## Calculated volume per atom and density of crystals of space group P2_13

My calculations with PBE in the unnamed plane-wave code gave the volume per atom and density of the 7 crystals of space group P2_13 shown in the table. The mean atomic mass follows from the formula of each crystal and was not obtained from the calculations.

| crystal | volume per atom (Å³) | density (g/cm³) | mean atomic mass (u) |
|---|---|---|---|
| MnSi | 11.53 | 5.98 | 42 |
| Zn | 15.16 | 7.16 | 65 |
| BaMo | 25.26 | 7.67 | 117 |
| Ge | 19.72 | 6.12 | 73 |
| MoSb | 18.87 | 9.58 | 109 |
| RhSi | 13.13 | 8.28 | 65 |
| MoS | 15.27 | 6.96 | 64 |

In general I found that a larger volume per atom goes together with a higher mean atomic mass, but not in every case. I noticed at least one case that does not fit. With 15.27 Å³, the volume per atom of MoS is larger than the 13.13 Å³ of RhSi, but the mean atomic mass of MoS is lower, at 64 u against 65 u.